The following data cover 12 films that contain arsenic. For each crystal they give the band gap and mean nearest-neighbour distance, calculated with PBEsol in VASP.

```
crystal              crystal structure                    film  band gap (eV)  mean nearest-neighbour distance (Å)
B3SbAs2(11-20)                    P3m1                   5.2 Å            0.0                                 2.07
Mo3AsC2(10-10)                       –  8 Å, As at the surface            0.0                                 2.19
In4AsPN2(100)                        –  8 Å, As at the surface            0.9                                 2.22
GaNi2As(010)                    Pmc2_1                  17.0 Å            0.0                                 2.32
AlGa4AsP4(100)                    Imm2                   5.8 Å            0.2                                 2.35
Ga3AsP2(100)                     I-4m2                   5.8 Å            0.2                                 2.36
Al2Ga4SbAsP4(11-20)                  –  8 Å, As at the surface            0.9                                 2.38
LiFeAs(100)                     P4/nmm                   5.6 Å            0.0                                 2.39
AlAs(110)                  zinc blende                  12.0 Å            0.9                                 2.44
Al2Ga4Sb3As3(010)                   Cm                   6.3 Å            0.0                                 2.51
Ga3Sb2As(010)                     Imm2                  19.0 Å            0.3                                 2.52
TaAs2(001)                        C2/m                   6.7 Å            0.0                                 2.54
```

Across the table, the mean nearest-neighbour distance is largest for TaAs2(001) and smallest for B3SbAs2(11-20). The two values are 2.54 Å and 2.07 Å. The band gap varies without a clear dependence on the mean nearest-neighbour distance. With 2.38 Å and 2.39 Å, the mean nearest-neighbour distances of Al2Ga4SbAsP4(11-20) and LiFeAs(100) are close. Their band gaps of 0.9 eV and 0.0 eV are not.